# Density and lattice parameter a of crystals of space group Pm-3n, calculated values

For this sheet I ran EAM calculations in LAMMPS on 11 crystals of space group Pm-3n. The table gives the resulting density and lattice parameter a.

\begin{tabular}{lrr}
\hline
crystal & density (g/cm³) & a (Å) \\
\hline
Ta3Au & 16.21 & 5.3318 \\
TiMo3 & 8.52 & 5.0764 \\
TaMo3 & 11.79 & 5.0931 \\
PtW3 & 18.71 & 5.0981 \\
PtMo3 & 12.50 & 5.0434 \\
Ta & 16.40 & 5.2727 \\
AgMo3 & 9.91 & 5.0994 \\
Ta3Pt & 16.91 & 5.2530 \\
ReW3 & 19.62 & 4.9982 \\
Al3Pt & 7.20 & 5.0311 \\
TaW3 & 18.21 & 5.1115 \\
\hline
\end{tabular}

I find the largest lattice parameter a for Ta3Au (5.3318 Å) and the smallest for ReW3 (4.9982 Å). Knowing the lattice parameter a of a crystal in this table tells me little about its density. Although PtMo3 and Al3Pt have nearly equal lattice parameters a, 5.0434 Å and 5.0311 Å, their densities of 12.50 g/cm³ and 7.20 g/cm³ are clearly different. I average the lattice parameter a separately: 5.2124 Å for the 5 crystals that contain tantalum, and 5.0578 Å for the rest.